The table lists the change in volume per atom, distance to the site's neighbours, density of states near the Fermi level and substitution energy of 15 point defects in crystals that contain tungsten, calculated with r2SCAN in the unnamed plane-wave code.

```
crystal	crystal structure	defect	change in volume (%)	mean distance to neighbours (Å)	DOS within 0.4 eV of the Fermi level (states/eV per atom)	substitution energy (eV)
WSi4C5	R3m	V-doped, cell of 40 atoms	-0.507	1.963	0.20	-1.25
RuWO4	P-42_1m	P-doped, cell of 24 atoms	4.562	2.126	0.21	4.06
WMo3N4	Cm	V-doped, cell of 32 atoms	-0.877	2.141	0.38	-1.78
TaW2Mo2N5	P-6m2	V-doped, cell of 40 atoms	-0.774	2.148	0.48	-2.81
Ti3WC4	R-3m	Zr-doped, cell of 32 atoms	1.827	2.243	0.26	0.57
TaWN2	Pmm2	O-doped, cell of 24 atoms	0.309	2.257	0.41	-0.03
W2MoN3	P3m1	In-doped, cell of 48 atoms	1.544	2.328	0.59	2.33
WN	WC type	Rh-doped, cell of 36 atoms	0.527	2.357	0.43	-0.33
WMoN2	P6_3/mmc	Cl-doped, cell of 32 atoms	3.183	2.360	0.44	5.00
Ta2WMoC4	Amm2	S-doped, cell of 24 atoms	2.850	2.360	0.42	-1.11
WSi2	I4/mmm	Pd-doped, cell of 27 atoms	0.808	2.642	0.15	2.16
WMoSi2Ge2	Cmmm	Al-doped, cell of 36 atoms	-0.108	2.666	0.17	-0.73
WP2	C2/m	As-doped, cell of 36 atoms	0.644	2.678	0.30	0.56
TiWSiGe	Pmm2	Mo-doped, cell of 32 atoms	0.033	2.791	0.42	-0.49
Ta15W	Pm-3m	Nb-doped, cell of 32 atoms	-0.002	2.882	1.20	0.02
```

The highest substitution energy in the table belongs to Cl-doped WMoN2, 5.00 eV, the lowest to V-doped TaW2Mo2N5, -2.81 eV. Crystals with a larger change in volume per atom mostly have a higher substitution energy as well. S-doped Ta2WMoC4 and Nb-doped Ta15W run against this: S-doped Ta2WMoC4 has the larger change in volume per atom (2.850 % against -0.002 %), yet its substitution energy is lower (-1.11 eV against 0.02 eV). The 4 crystals that contain tantalum have a mean substitution energy of -0.98 eV, the others one of 0.92 eV. Each defect is neutral, and its energy counts atoms as exchanged with the pure elements.